**Elemental crystals: calculated longitudinal speed of sound, bulk modulus and Young's modulus**

Calculated longitudinal speed of sound, bulk modulus and Young's modulus are given below for 11 elemental crystals. All values were obtained with LDA using GPAW.

```json
[
  {"crystal": "Zr", "structure": "P6/mmm", "longitudinal speed of sound (km/s)": 4.85, "bulk modulus (GPa)": 108.4, "Young's modulus (GPa)": 115.2},
  {"crystal": "W", "structure": "bcc", "longitudinal speed of sound (km/s)": 5.26, "bulk modulus (GPa)": 336.4, "Young's modulus (GPa)": 413.1},
  {"crystal": "Cu", "structure": "hcp", "longitudinal speed of sound (km/s)": 5.28, "bulk modulus (GPa)": 185.5, "Young's modulus (GPa)": 165.8},
  {"crystal": "Cu", "structure": "fcc", "longitudinal speed of sound (km/s)": 5.33, "bulk modulus (GPa)": 187.7, "Young's modulus (GPa)": 170.6},
  {"crystal": "Sc", "structure": "fcc", "longitudinal speed of sound (km/s)": 5.34, "bulk modulus (GPa)": 58.9, "Young's modulus (GPa)": 70.7},
  {"crystal": "Ir", "structure": "fcc", "longitudinal speed of sound (km/s)": 5.66, "bulk modulus (GPa)": 406.1, "Young's modulus (GPa)": 627.5},
  {"crystal": "Al", "structure": "hcp", "longitudinal speed of sound (km/s)": 6.26, "bulk modulus (GPa)": 80.6, "Young's modulus (GPa)": 59.9},
  {"crystal": "Ti", "structure": "P6/mmm", "longitudinal speed of sound (km/s)": 6.50, "bulk modulus (GPa)": 129.7, "Young's modulus (GPa)": 159.8},
  {"crystal": "Si", "structure": "Cmcm", "longitudinal speed of sound (km/s)": 8.19, "bulk modulus (GPa)": 84.1, "Young's modulus (GPa)": 119.5},
  {"crystal": "C", "structure": "I4/mmm", "longitudinal speed of sound (km/s)": 17.20, "bulk modulus (GPa)": 434.4, "Young's modulus (GPa)": 978.5},
  {"crystal": "C", "structure": "diamond", "longitudinal speed of sound (km/s)": 18.18, "bulk modulus (GPa)": 472.0, "Young's modulus (GPa)": 1183.9}
]
```

On the whole, the bulk modulus tends to be higher where the Young's modulus is higher. Sc does not follow this pattern: its Young's modulus is higher than that of Al (70.7 GPa against 59.9 GPa), yet its bulk modulus is lower (58.9 GPa against 80.6 GPa).